# Computed formation energy, band gap and density for crystals of four elements

This table collects the formation energy, band gap and density of 15 crystals of four elements. Each value was calculated in the unnamed code with HSE06.

| crystal | formation energy (eV/atom) | band gap (eV) | density (g/cm³) |
|---|---|---|---|
| InCu4Sn2Sb (I4/mmm) | 0.217 | 0.00 | 7.56 |
| Cu2HgSiSe4 (I-42m) | −0.424 | 1.01 | 6.12 |
| Gd3YSc4O12 (Pm) | −3.672 | 6.18 | 6.23 |
| Cu3AsSeS3 (R3m) | −0.259 | 0.00 | 4.77 |
| CdHgC2N4 (P-3m1) | 0.315 | 2.15 | 5.94 |
| TiTaNb2C4 (P3m1) | −0.244 | 0.00 | 7.64 |
| AlIn5As3N3 (P3m1) | 0.030 | 0.00 | 5.87 |
| SrCaGe2O6 (Pmma) | −2.259 | 2.42 | 5.75 |
| Mg2Zr3TiO10 (Cm) | −3.301 | 5.13 | 4.28 |
| MgSn2Pb2Se5 (Imm2) | −0.645 | 0.41 | 6.60 |
| InAu4Sn2Sb (I4/mmm) | −0.055 | 0.00 | 11.34 |
| Ca3ZrHf2N6 (C2/m) | −1.630 | 1.43 | 6.92 |
| InAg4Sn2Sb (I4/mmm) | 0.220 | 0.00 | 7.85 |
| YBiSeO2 (Cmcm) | −2.079 | 2.27 | 7.60 |
| Ni4CuSn2Sb (I4/mmm) | 0.165 | 0.00 | 8.33 |

With 0.315 eV/atom, the formation energy of CdHgC2N4 is the highest in the table. That of Gd3YSc4O12, −3.672 eV/atom, is the lowest. A crystal with a higher formation energy usually has a smaller band gap, with some exceptions.

CdHgC2N4 and Cu3AsSeS3 run against this tendency. CdHgC2N4 has the higher formation energy of the two (0.315 eV/atom and −0.259 eV/atom), while its band gap is larger (2.15 eV and 0.00 eV). Splitting the table by whether the crystals contain oxygen gives a mean formation energy of −2.828 eV/atom for those 4 and −0.210 eV/atom for the rest. In the series InCu4Sn2Sb 0.217 eV/atom, InAg4Sn2Sb 0.220 eV/atom, InAu4Sn2Sb −0.055 eV/atom, one element is replaced by the next heavier member of its group, but the formation energy does not change in one direction throughout.